# Survey of crystals of three elements: density and volume per atom

This table gives calculated density and volume per atom for 13 crystals of three elements. The method is r2SCAN+rVV10+SOC, and the program is the unnamed code. The mean atomic mass in the table follows from the formula alone and needs no calculation.

| crystal | density (g/cm³) | mean atomic mass (u) | volume per atom (Å³) |
|---|---|---|---|
| Si4SnC5 (R3m) | 4.249 | 29 | 11.38 |
| Al3Co2Ru (P4/mmm) | 6.955 | 50 | 11.93 |
| Zr3C2N (I4/mmm) | 6.809 | 52 | 12.67 |
| Al3Rh2Ru (P4/mmm) | 8.172 | 65 | 13.13 |
| NbAl5Pt2 (I4/mmm) | 8.460 | 77 | 15.16 |
| Ta2NbN3 (Amm2) | 12.812 | 83 | 10.73 |
| GaInAs2 (P-4m2) | 5.507 | 84 | 25.21 |
| In3As2N (Cmc2_1) | 6.125 | 85 | 22.97 |
| TaAl5Pt2 (I4/mmm) | 9.669 | 88 | 15.16 |
| Hf3C2N (I4/mmm) | 13.127 | 96 | 12.09 |
| GaInAg2 (P4/mmm) | 9.035 | 100 | 18.39 |
| AgPd2Sn (P-6m2) | 9.519 | 110 | 19.16 |
| HgPbSe2 (P-4m2) | 6.982 | 141 | 33.64 |

HgPbSe2 has the largest volume per atom in the table, 33.64 Å³, and Ta2NbN3 has the smallest, at 10.73 Å³. As a rule, though not without exceptions, a higher mean atomic mass goes with a larger volume per atom in this table.

Hf3C2N and NbAl5Pt2 go against the tendency. With 96 u against 77 u, the mean atomic mass of Hf3C2N is higher, while its volume per atom, 12.09 Å³, is smaller than that of NbAl5Pt2, 15.16 Å³. The trend also fails for Ta2NbN3 relative to Zr3C2N. Although its mean atomic mass is higher (83 u versus 52 u), Ta2NbN3 has a volume per atom of 10.73 Å³, which is smaller than the 12.67 Å³ of Zr3C2N. Among the 3 crystals that contain indium, the mean volume per atom is 22.19 Å³. The other crystals give a mean of 15.51 Å³.